Bulk modulus, volume per atom and Young's modulus in a set of crystals that contain hafnium

The following table gives the bulk modulus, volume per atom and Young's modulus for 6 crystals that contain hafnium. The values are results of PET-OMat-S calculations run in UPET.

| crystal | structure | bulk modulus (GPa) | volume per atom (Å³) | Young's modulus (GPa) |
|---|---|---|---|---|
| HfTi2Nb2C2N3 | Imm2 | 266.30 | 10.884 | 377 |
| ZrHf2Si3N8 | P1 | 157.43 | 11.914 | 196 |
| SrHfN2 | R-3m | 151.20 | 14.435 | 266 |
| ZrHfNbNiSi4 | Pm | 147.52 | 15.732 | 165 |
| Hf5Se4 | I4/m | 88.90 | 21.309 | 120 |
| Hf2Pt2SeS7 | Cm | 42.18 | 21.771 | 57 |

Crystals with a higher Young's modulus tend to have a higher bulk modulus as well, although the relation is not strict. A counterexample is provided by SrHfN2 and ZrHf2Si3N8. The former has the higher Young's modulus, 266 GPa as opposed to 196 GPa, but the lower bulk modulus, 151.20 GPa as opposed to 157.43 GPa. The 3 crystals that contain nitrogen have a mean Young's modulus of 280 GPa, compared with 114 GPa for the remaining ones.